For 14 films that contain nickel we calculated the work function and surface energy with PBE in CP2K 2026.2, and the results are gathered in the table below.

| crystal | crystal structure | film | work function (eV) | surface energy (J/m²) |
|---|---|---|---|---|
| NiPtSi(110) | half-Heusler | 3.9 Å | 5.183 | 1.57 |
| NiS(001) | rock salt | 11.6 Å | 5.107 | 0.46 |
| ZnNiCuPt(110) | Pmm2 | 8.7 Å | 4.973 | 1.32 |
| Ni3IrSi2Ge2(100) | I4mm | 4.6 Å | 4.798 | 0.98 |
| NiPtSi2(100) | Pmn2_1 | 5.3 Å | 4.723 | 1.58 |
| Al2Ni3Sb2(010) | Cm | 5.9 Å | 4.587 | 1.08 |
| Ti3NiPt2Ge3(100) | I-4m2 | 4.1 Å | 4.463 | 1.69 |
| NiPb3P4(100) | I-42m | 11.9 Å | 4.344 | 0.26 |
| In3Ni2(10-10) | P-3m1 | 7.7 Å | 4.319 | 1.13 |
| Al2Ni(11-20) | P-3m1 | 9.7 Å | 4.223 | 1.42 |
| NiPdSi2(010) | Pmc2_1 | 5.9 Å | 4.179 | 1.72 |
| Ti2NiPtSi2(010) | Pmc2_1 | 21.7 Å | 4.093 | 2.46 |
| VNiF(11-20) | R3m | 6.6 Å | 3.960 | 1.26 |
| YNi(010) | Pnma | 6.1 Å | 3.449 | 1.29 |

Of all the crystals in the table, NiPtSi(110) has the largest work function at 5.183 eV, while YNi(010) has the smallest at 3.449 eV. In this table the work function and the surface energy show no clear relation to each other.